The table below lists the formation energy, volume per atom and density of 18 crystals of space group P4/mmm, as calculated with r2SCAN in VASP 6.6.1. The column giving the mean atomic mass follows from the formula and therefore carries no computational uncertainty.

```
crystal        mean atomic mass (u)  formation energy (eV/atom)  volume per atom (Å³)  density (g/cm³)
PtRu                            148                      0.0757                 14.40            17.08
ZnRu2Sn                          97                      0.0093                 14.94            10.73
PbSb                            164                      0.0744                 31.39             8.70
Lu2Ga8Co                         88                     −0.4687                 17.02             8.57
Ba2TaBiO6                        76                     −2.6365                 15.89             7.95
Ba2ZrSnO6                        58                     −3.0862                 14.52             6.64
ZnGeTe2                          98                     −0.1219                 24.87             6.56
CoSiGe                           53                     −0.2109                 13.52             6.54
ZrTiN2                           42                     −1.9067                 10.95             6.33
K2TaSbO6                         48                     −2.3663                 12.60             6.28
CaTi2PbO6                        44                     −2.9908                 11.85             6.15
TiAl5CoW                         53                     −0.1853                 14.41             6.13
BaSr2Ti4PbO12                    45                     −3.2515                 12.25             6.12
Sr2ZrNbO6                        46                     −3.3474                 13.74             5.50
Ba4BiSb                         147                     −1.0395                 44.41             5.48
Al2Ru                            52                     −0.5592                 16.66             5.15
SrCaSn2Se6                       84                     −0.7545                 29.13             4.78
Mg5CdO6                          27                     −2.6606                 10.12             4.51
```

A tendency can be seen for the mean atomic mass to be higher in those crystals whose volume per atom is larger. An exception is Al2Ru compared with PtRu: its volume per atom is larger, 16.66 Å³ against 14.40 Å³, yet its mean atomic mass, 52 u, is lower than the 148 u of PtRu. With almost equal volume per atom, namely 14.40 Å³ for PtRu and 14.52 Å³ for Ba2ZrSnO6, the two crystals nevertheless show a clear difference in mean atomic mass: 148 u and 58 u. For the subset of 3 crystals that contain antimony, the average volume per atom amounts to 29.47 Å³, whereas the other crystals give an average of 15.62 Å³. Among the crystals listed, Ba4BiSb has the largest volume per atom, at 44.41 Å³, and Mg5CdO6 the smallest, at 10.12 Å³.